**Computed values for crystals of space group Pmm2: Debye temperature, Poisson's ratio and mean nearest-neighbour distance**

Using UPET 0.3.1 with PET-OMat-S, the Debye temperature, Poisson's ratio and mean nearest-neighbour distance were calculated for 14 crystals of space group Pmm2, and the results are gathered in the table.

| crystal | elastic Debye temperature (K) | Poisson's ratio | mean nearest-neighbour distance (Å) |
|---|---|---|---|
| ZrVN2 | 738.90 | 0.2434 | 2.155 |
| Y2Sc3In3N8 | 572.30 | 0.2449 | 2.307 |
| Ni6Si5Ge | 413.04 | 0.3592 | 2.348 |
| FeCoNiCu | 413.64 | 0.3194 | 2.477 |
| Mn2Fe3Pt3 | 394.86 | 0.3168 | 2.485 |
| MnFeNi5Ir | 437.84 | 0.2670 | 2.507 |
| TaNb3P4 | 523.69 | 0.2379 | 2.548 |
| ZrVSiGe | 369.98 | 0.3192 | 2.589 |
| Ga6Sb5P | 261.35 | 0.2371 | 2.589 |
| MnFe2Ni5Pd4 | 395.70 | 0.2692 | 2.590 |
| TiMoSi2 | 509.62 | 0.2943 | 2.616 |
| NiPd2Rh | 337.14 | 0.3344 | 2.632 |
| In3Cu3AgSn | 197.72 | 0.3529 | 2.671 |
| PtIrW2 | 373.31 | 0.2718 | 2.755 |

Broadly, crystals with a larger mean nearest-neighbour distance tend to have a lower Debye temperature. Still, there are departures from the trend, such as TiMoSi2 and Mn2Fe3Pt3. Here TiMoSi2 has the larger mean nearest-neighbour distance, at 2.616 Å against 2.485 Å, while its Debye temperature is higher, at 509.62 K against 394.86 K. TaNb3P4 and Ni6Si5Ge also go against the tendency. With 2.548 Å, TaNb3P4 has the larger mean nearest-neighbour distance of the two (Ni6Si5Ge: 2.348 Å), but its Debye temperature of 523.69 K is higher than the 413.04 K found for Ni6Si5Ge. Of all entries, PtIrW2 shows the largest mean nearest-neighbour distance, 2.755 Å, and ZrVN2 the smallest, 2.155 Å.